**Table of calculated mean nearest-neighbour distance and density for crystals that contain scandium**

Calculations with PBEsol, carried out in Quantum ESPRESSO, provided the mean nearest-neighbour distance and density of the 9 crystals that contain scandium given in the table.

```
crystal           mean nearest-neighbour distance (Å)  density (g/cm³)
CsSc2P2 (I4/mmm)                                 2.86            3.213
YSc4AlN6 (P4mm)                                  2.14            4.615
YSc4N5 (I4/mmm)                                  2.21            4.753
LaYSc2O6 (P-3m1)                                 2.10            4.898
Sc2AlRu (P4/mmm)                                 2.82            5.266
Y2ScGaN4 (R3m)                                   2.29            5.902
YScGa2N4 (P4mm)                                  2.03            6.015
ScVMnCo (P4mm)                                   2.49            6.729
Sc2CuAu (P4/mmm)                                 2.85            8.175
```

For the crystals in the table, the density gives no clear indication of the mean nearest-neighbour distance. Of the crystals listed, CsSc2P2 has the largest mean nearest-neighbour distance (2.86 Å) and YScGa2N4 the smallest mean nearest-neighbour distance (2.03 Å).